This table collects calculated lattice parameter a and minimum optical phonon frequency for 7 crystals with the Heusler structure that contain platinum, obtained with EAM in LAMMPS.

| crystal | a (Å) | min. optical phonon at Γ (cm⁻¹) |
|---|---|---|
| CuAgPt2 | 6.1295 | 106 |
| Al2NiPt | 6.0383 | 128 |
| Al2CoPt | 6.0325 | 129 |
| FePd2Pt | 6.0286 | 150 |
| TiNi2Pt | 5.9482 | 155 |
| AlCu2Pt | 5.8955 | 159 |
| FeNi2Pt | 5.6895 | 189 |

Of all entries, CuAgPt2 has the largest lattice parameter a, 6.1295 Å, and FeNi2Pt the smallest, 5.6895 Å. The order by minimum optical phonon frequency is the exact reverse of the order by lattice parameter a.